## Young's modulus, minimum optical phonon frequency and bulk modulus for a set of crystals of space group P-6m2

We report the Young's modulus, minimum optical phonon frequency and bulk modulus of 14 crystals of space group P-6m2, calculated at the PBE level with the unnamed plane-wave code.

<table>
<tr><th>crystal</th><th>Young's modulus (GPa)</th><th>min. optical phonon at Γ (cm⁻¹)</th><th>bulk modulus (GPa)</th></tr>
<tr><td>LiY6Al</td><td>53.20</td><td>-53.72</td><td>39.79</td></tr>
<tr><td>LiY6In</td><td>51.52</td><td>-51.11</td><td>39.28</td></tr>
<tr><td>GaInCu2O4</td><td>113.11</td><td>27.17</td><td>130.36</td></tr>
<tr><td>Ba2AuPtAs2</td><td>73.72</td><td>45.63</td><td>58.30</td></tr>
<tr><td>Mn6PtIr</td><td>396.44</td><td>48.06</td><td>280.55</td></tr>
<tr><td>LuGaIn2O6</td><td>141.71</td><td>56.76</td><td>148.34</td></tr>
<tr><td>ZrTiInN</td><td>204.09</td><td>62.93</td><td>133.14</td></tr>
<tr><td>PtRu5</td><td>394.79</td><td>68.87</td><td>296.88</td></tr>
<tr><td>AlGaIn2O6</td><td>207.63</td><td>85.64</td><td>175.36</td></tr>
<tr><td>TaW2N3</td><td>451.72</td><td>96.01</td><td>360.87</td></tr>
<tr><td>RhRu3</td><td>421.15</td><td>122.81</td><td>296.14</td></tr>
<tr><td>NiRu3</td><td>365.01</td><td>125.36</td><td>274.04</td></tr>
<tr><td>ZrTaN2</td><td>412.40</td><td>135.36</td><td>286.69</td></tr>
<tr><td>TiWSi2</td><td>210.92</td><td>158.85</td><td>169.46</td></tr>
</table>

The minimum optical phonon frequency ranges from -53.72 cm⁻¹ for LiY6Al to 158.85 cm⁻¹ for TiWSi2. The Young's modulus and the minimum optical phonon frequency broadly rise together: where the Young's modulus is higher, the minimum optical phonon frequency is mostly higher. For Mn6PtIr and AlGaIn2O6 the pattern is reversed: Mn6PtIr leads in Young's modulus (396.44 GPa against 207.63 GPa), yet its minimum optical phonon frequency is lower (48.06 cm⁻¹ against 85.64 cm⁻¹). The phonon frequencies are listed below, with imaginary frequencies given as negative values. Any such value shows that the structure is not stable in this form.